Band gap and birefringence of crystals that contain sulfur

The band gap and birefringence shown below were not measured but calculated, with r2SCAN in the unnamed plane-wave code, for 6 crystals that contain sulfur.

\begin{tabular}{lrr}
\hline
crystal & band gap (eV) & birefringence, extraordinary less ordinary index \\
\hline
MgS (P3m1) & 4.1 & 0.0049 \\
MgS (NiAs type) & 4.1 & 0.0038 \\
CaS (rock salt) & 2.8 & 0.0000 \\
Ca2AlAgS4 (I-42m) & 2.4 & -0.0739 \\
La2HS2F (P-6m2) & 2.4 & -0.0270 \\
Sr4Te3S (Pm-3m) & 2.3 & 0.0000 \\
\hline
\end{tabular}

As a rule of thumb for this table, a larger band gap mostly comes with a higher birefringence, even if not every pair of crystals follows it. Not every pair follows the trend, however. Ca2AlAgS4 has a larger band gap than Sr4Te3S, with 2.4 eV compared with 2.3 eV, but its birefringence of -0.0739 is lower than the 0.0000 of Sr4Te3S.